Computed mean nearest-neighbour distance, density of states near the Fermi level and density for crystals that contain ruthenium

The 12 crystals that contain ruthenium in the table below were treated with PBEsol in VASP, and their calculated mean nearest-neighbour distance, density of states near the Fermi level and density are listed. The column for mean atomic mass requires no calculation, since it is fixed by the formula of each crystal.

| crystal | structure | mean nearest-neighbour distance (Å) | DOS within 0.2 eV of the Fermi level (states/eV per atom) | density (g/cm³) | mean atomic mass (u) |
|---|---|---|---|---|---|
| CuRu3 | P4/mmm | 2.620 | 1.2 | 11.74 | 91.69 |
| CoNi4Ru3 | P2/m | 2.513 | 1.5 | 10.69 | 74.61 |
| AlNiRu2 | F-43m | 2.554 | 1.2 | 9.32 | 71.95 |
| AlNiRuMo | P4mm | 2.537 | 0.7 | 8.98 | 70.67 |
| Fe2NiRu | P2/m | 2.523 | 1.3 | 9.85 | 67.86 |
| Co2PtRuSi4 | Pm | 2.303 | 0.4 | 8.63 | 65.79 |
| AlCoRu | half-Heusler | 2.447 | 0.7 | 6.88 | 62.33 |
| Al4NiCuRhRu | Pmm2 | 2.527 | 0.5 | 7.05 | 54.27 |
| Al5Ni2AgRu | Pmm2 | 2.422 | 0.7 | 5.38 | 51.25 |
| Al3Co2Ru | P4/mmm | 2.484 | 0.4 | 6.94 | 49.98 |
| CoNiRuSi6 | Imm2 | 2.319 | 0.3 | 5.34 | 43.02 |
| CaRuO3 | I4/mcm | 2.028 | 0.7 | 5.56 | 37.83 |

In general, the mean atomic mass tends to be higher where the mean nearest-neighbour distance is larger. The comparison of Al3Co2Ru with Co2PtRuSi4 runs counter to this trend. Although Al3Co2Ru has the larger mean nearest-neighbour distance of the two (2.484 Å against 2.303 Å), its mean atomic mass is lower (49.98 u against 65.79 u). AlNiRuMo and CoNi4Ru3 likewise run against the trend, since AlNiRuMo has the larger mean nearest-neighbour distance (2.537 Å against 2.513 Å) but a lower mean atomic mass (70.67 u against 74.61 u). Values of the mean nearest-neighbour distance range from 2.028 Å for CaRuO3 to 2.620 Å for CuRu3. Co2PtRuSi4 and CoNiRuSi6 have almost the same mean nearest-neighbour distance (2.303 Å and 2.319 Å) but clearly different values of the mean atomic mass (65.79 u and 43.02 u).